## Calculated surface energy and mean nearest-neighbour distance of films with (001) faces that contain silver

For 10 films with (001) faces that contain silver, the surface energy and mean nearest-neighbour distance were calculated with r2SCAN using the unnamed plane-wave code and are given below.

| crystal | crystal structure | film | surface energy (J/m²) | mean nearest-neighbour distance (Å) |
|---|---|---|---|---|
| AgCl(001) | rock salt | 5.5 Å | 0.21 | 2.710 |
| LiAgF4(001) | P2_1/c | 8.1 Å | 0.25 | 1.846 |
| AgIO4(001) | I4_1/a | 8.8 Å | 0.28 | 1.901 |
| CuAgSn(001) | I4/mmm | 12.8 Å | 0.51 | 2.701 |
| Ag2CO3(001) | P2_1/m | 4.9 Å | 0.51 | 1.555 |
| Al3Ag(001) | P2/c | 12.1 Å | 0.79 | 2.801 |
| Cu2AgSn(001) | Cmcm | 11.0 Å | 0.88 | 2.685 |
| Al5Ag(001) | P2/m | 13.9 Å | 0.91 | 2.816 |
| Ag(001) | fcc | 6.2 Å | 1.02 | 2.874 |
| ZrAg(001) | P4/nmm | 6.5 Å | 2.61 | 2.882 |

- The mean nearest-neighbour distance and the surface energy tend to rise together: a larger mean nearest-neighbour distance usually comes with a higher surface energy.
- AgCl(001) and Ag2CO3(001) run against this tendency. The mean nearest-neighbour distance is 2.710 Å for AgCl(001) and 1.555 Å for Ag2CO3(001), but the surface energy of AgCl(001), 0.21 J/m², is lower than that of Ag2CO3(001), 0.51 J/m².
- In this set, AgCl(001) has the lowest surface energy, 0.21 J/m², and ZrAg(001) the highest, 2.61 J/m².
- A similar mean nearest-neighbour distance does not imply a similar surface energy: Ag(001) and ZrAg(001) have 2.874 Å and 2.882 Å in the first, but 1.02 J/m² and 2.61 J/m² in the second.